**Memo on Fermi velocity, density of states near the Fermi level and maximum atomic spin moment of crystals of two elements**

Below are the Fermi velocity, density of states near the Fermi level and maximum atomic spin moment for 16 crystals of two elements. All values come from vdW-DF-cx calculations that I ran in SIESTA. All structures used here had already been relaxed with PBEsol.

| crystal | mean Fermi velocity (×10⁵ m/s) | DOS within 0.2 eV of the Fermi level (states/eV per atom) | max. spin moment of an atom (μB) |
|---|---|---|---|
| CoAg (P3m1) | 4.62 | 0.59 | 1.65 |
| CoRu (R-3m) | 4.06 | 1.39 | 0.41 |
| CoIr (R-3m) | 4.02 | 1.39 | 1.20 |
| CoCu (R-3m) | 3.26 | 1.03 | 1.49 |
| CuRu3 (Cu3Au type) | 3.02 | 1.57 | 0.40 |
| FePt3 (Cu3Au type) | 2.99 | 1.11 | 3.14 |
| FeNi (P4/nmm) | 2.98 | 0.96 | 2.38 |
| Co3Cu (P4/mmm) | 2.80 | 1.12 | 1.54 |
| CoRh (CsCl type) | 2.77 | 1.74 | 1.98 |
| CoRh (C2/m) | 2.74 | 1.67 | 1.39 |
| InCo (CsCl type) | 2.70 | 0.77 | 0.19 |
| CrB2 (P6/mmm) | 2.66 | 0.86 | 0.63 |
| Ni3Pt (Cu3Au type) | 2.55 | 1.64 | 0.65 |
| HfV (WC type) | 2.44 | 1.39 | 1.01 |
| CoPt (CsCl type) | 2.27 | 1.76 | 1.85 |
| NiCu (C2/m) | 2.21 | 1.16 | 0.24 |

No crystal in the table exceeds FePt3 in maximum atomic spin moment (3.14 μB), and none falls below InCo (0.19 μB). Fermi velocity and maximum atomic spin moment do not appear to be related in any obvious way here.

CuRu3 and FePt3 have nearly the same Fermi velocity (3.02 ×10⁵ m/s and 2.99 ×10⁵ m/s) but clearly different maximum atomic spin moments (0.40 μB and 3.14 μB). Crystals that contain platinum (3 of them) average 1.88 μB in maximum atomic spin moment, while the remaining ones average 1.12 μB.